Collected below are 9 films with (001) faces and their ionisation energy, minimum direct gap, electron affinity and mean nearest-neighbour distance, each value the result of a PBE+D3 calculation in CP2K.

| crystal | crystal structure | film | ionisation energy (eV) | minimum direct gap (eV) | electron affinity (eV) | mean nearest-neighbour distance (Å) |
|---|---|---|---|---|---|---|
| AlNO4(001) | P2_1 | 7.9 Å | 8.3 | 1.65 | 6.63 | 1.4011 |
| SnO2(001) | rutile | 8.0 Å | 6.4 | 0.38 | 6.07 | 2.0352 |
| GeO2(001) | P4_12_12 | 5.4 Å | 7.9 | 2.10 | 5.86 | 1.7153 |
| TeO2(001) | P4_32_12 | 7.4 Å | 6.7 | 2.97 | 3.74 | 1.9671 |
| MgCdO2(001) | – | 8 Å, Cd at the surface | 2.8 | 1.12 | 2.51 | 2.0936 |
| KI(001) | – | 10 Å, K at the surface | 5.8 | 4.05 | 1.72 | 3.4967 |
| Rb2KI3(001) | – | 10 Å, Rb at the surface | 5.5 | 4.03 | 1.44 | 3.4961 |
| KF(001) | rock salt | 5.4 Å | 5.8 | 5.06 | 0.74 | 2.6745 |
| Cs2KI3(001) | – | 10 Å, Cs at the surface | 4.2 | 3.46 | 0.74 | 3.5204 |

Where the electron affinity is larger, the mean nearest-neighbour distance is mostly smaller. The tendency has exceptions, among them KI(001) and KF(001). Although the electron affinity of KI(001) is larger, at 1.72 eV against 0.74 eV, its mean nearest-neighbour distance is larger: 3.4967 Å against 2.6745 Å.